### Computed effective hole mass and effective electron mass for crystals that contain sulfur

The effective hole mass and effective electron mass of the 7 crystals that contain sulfur in the following table are calculated values, obtained with PBE as implemented in GPAW. The crystal structures used here had been relaxed beforehand with LDA. The mean atomic mass needs no calculation of the crystal and is obtained from the formula alone.

| crystal | hole mass (mₑ) | mean atomic mass (u) | electron mass (mₑ) |
|---|---|---|---|
| NaAg2PS4 (P-42c) | 1.167 | 49.7 | 0.3 |
| ZrTiCd2S2O4 (I4mm) | 1.056 | 49.2 | 0.4 |
| ZrSnS4 (Imma) | 0.624 | 56.4 | 0.5 |
| Zn8Cd2TeSe4S5 (Pm) | 0.343 | 67.6 | 0.1 |
| MgHgS2 (R3m) | 0.312 | 72.3 | 0.1 |
| Zn8Cd2Te5Se4S (Pm) | 0.277 | 86.7 | 0.1 |
| Zn5CdTe2Se3S (Cm) | 0.262 | 80.3 | 0.1 |

The effective hole mass is largest for NaAg2PS4, at 1.167 mₑ, and smallest for Zn5CdTe2Se3S, at 0.262 mₑ. There is a general tendency for the mean atomic mass to be lower in crystals whose effective hole mass is larger. This is not without exceptions. NaAg2PS4, whose effective hole mass of 1.167 mₑ is larger than that of ZrTiCd2S2O4 (1.056 mₑ), has a mean atomic mass of 49.7 u, which is higher than the 49.2 u of ZrTiCd2S2O4. A mean effective hole mass of 0.294 mₑ is found for the 3 crystals that contain selenium, against 0.790 mₑ for all other entries.